Band gap, volume per atom and formation energy of crystals of space group C2/m: calculated values

Please find below the band gap, volume per atom and formation energy of 10 crystals of space group C2/m, which I calculated with r2SCAN in the unnamed code.

```
crystal     band gap (eV)  volume per atom (Å³)  formation energy (eV/atom)
BaSr2Ca15             0.0                  45.6                       0.016
Fe4Ni3                0.0                  11.6                       0.059
Zr6C5N                0.0                  12.9                      −1.251
CsLuAg8Sb4            0.0                  23.7                      −0.143
CrWSi4                0.0                  12.6                      −0.263
Ge4Sn                 0.0                  25.1                       0.035
Cu5Pt                 0.0                  12.2                      −0.096
GaIn2Ag3S6            1.4                  22.8                      −0.529
VP2                   0.0                  13.6                      −0.661
GaInAu2O4             0.2                  13.3                      −1.224
```

At 45.6 Å³, the volume per atom of BaSr2Ca15 is the largest in the table. That of Fe4Ni3, at 11.6 Å³, is the smallest. There is no evident connection between the band gap and the volume per atom among these crystals.